Results for crystals that contain gallium: minimum direct gaps

We calculated minimum direct gaps for 8 crystals that contain gallium with revPBE+D3(BJ) in Quantum ESPRESSO, and the results are collected in the table below. Before these calculations, the structures were relaxed with a different method, PBE+D3(BJ). Unlike the other columns, mean atomic mass follows from the chemical formula alone.

| crystal | mean atomic mass (u) | minimum direct gap (eV) |
|---|---|---|
| Ga4Se3S (P3m1) | 68.5 | 1.02 |
| Ga4TeSe2S (P3m1) | 74.6 | 0.68 |
| GaInSe2 (R3m) | 85.6 | 0.44 |
| GaS (R-3m) | 50.9 | 1.63 |
| GaSe (R3m) | 74.3 | 0.88 |
| Ga3InSe3S (P3m1) | 74.1 | 0.88 |
| GaIn3Se2S2 (P3m1) | 79.5 | 0.76 |
| GaAuCl4 (C2/m) | 68.1 | 1.42 |

In most cases a higher mean atomic mass goes along with a smaller minimum direct gap. Compare GaIn3Se2S2 with Ga4TeSe2S: GaIn3Se2S2 has the higher mean atomic mass, 79.5 u against 74.6 u, and still its minimum direct gap is larger, 0.76 eV against 0.68 eV. Averaged over the 3 crystals that contain indium, the minimum direct gap is 0.69 eV. The others average 1.13 eV.